### Crystals of space group R-3m that contain oxygen, mean nearest-neighbour distance, formation energy and density

The mean nearest-neighbour distance, formation energy and density in this table come from PBE calculations in the unnamed code and cover 11 crystals of space group R-3m that contain oxygen.

```json
[
  {"crystal": "Li2Pd3SO8", "mean nearest-neighbour distance (Å)": 1.84, "formation energy (eV/atom)": -0.7895, "density (g/cm³)": 5.137},
  {"crystal": "Li2MgMn3O8", "mean nearest-neighbour distance (Å)": 1.93, "formation energy (eV/atom)": -2.0142, "density (g/cm³)": 3.897},
  {"crystal": "Li2Mn3CoO8", "mean nearest-neighbour distance (Å)": 1.93, "formation energy (eV/atom)": -1.7629, "density (g/cm³)": 4.519},
  {"crystal": "CoPdO2", "mean nearest-neighbour distance (Å)": 1.94, "formation energy (eV/atom)": -0.8374, "density (g/cm³)": 7.765},
  {"crystal": "AuBO2", "mean nearest-neighbour distance (Å)": 1.95, "formation energy (eV/atom)": -0.4842, "density (g/cm³)": 10.314},
  {"crystal": "Na2MgMn3O8", "mean nearest-neighbour distance (Å)": 1.97, "formation energy (eV/atom)": -1.8699, "density (g/cm³)": 3.863},
  {"crystal": "LaCuO2", "mean nearest-neighbour distance (Å)": 1.97, "formation energy (eV/atom)": -2.3132, "density (g/cm³)": 5.298},
  {"crystal": "Mn3Fe3O8", "mean nearest-neighbour distance (Å)": 1.98, "formation energy (eV/atom)": -1.2942, "density (g/cm³)": 4.941},
  {"crystal": "Mg4CuO5", "mean nearest-neighbour distance (Å)": 2.12, "formation energy (eV/atom)": -2.1844, "density (g/cm³)": 4.136},
  {"crystal": "Mg4SnO5", "mean nearest-neighbour distance (Å)": 2.18, "formation energy (eV/atom)": -2.2277, "density (g/cm³)": 4.518},
  {"crystal": "LaOF", "mean nearest-neighbour distance (Å)": 2.47, "formation energy (eV/atom)": -3.8397, "density (g/cm³)": 5.939}
]
```

Crystals with a larger mean nearest-neighbour distance mostly have a lower formation energy, though not in every case. One case against the trend: for Mn3Fe3O8 the mean nearest-neighbour distance is 1.98 Å and the formation energy is -1.2942 eV/atom, for Li2MgMn3O8 the mean nearest-neighbour distance is 1.93 Å and the formation energy is -2.0142 eV/atom. The larger mean nearest-neighbour distance here comes with the higher formation energy. A further case is AuBO2 compared with Li2Mn3CoO8. Its mean nearest-neighbour distance is larger (1.95 Å versus 1.93 Å), and still the formation energy comes out higher for AuBO2, at -0.4842 eV/atom against -1.7629 eV/atom for Li2Mn3CoO8. Formation energy ranges from -3.8397 eV/atom for LaOF up to -0.4842 eV/atom for AuBO2. AuBO2 and Na2MgMn3O8 have nearly the same mean nearest-neighbour distance (1.95 Å and 1.97 Å), but clearly different formation energies (-0.4842 eV/atom and -1.8699 eV/atom).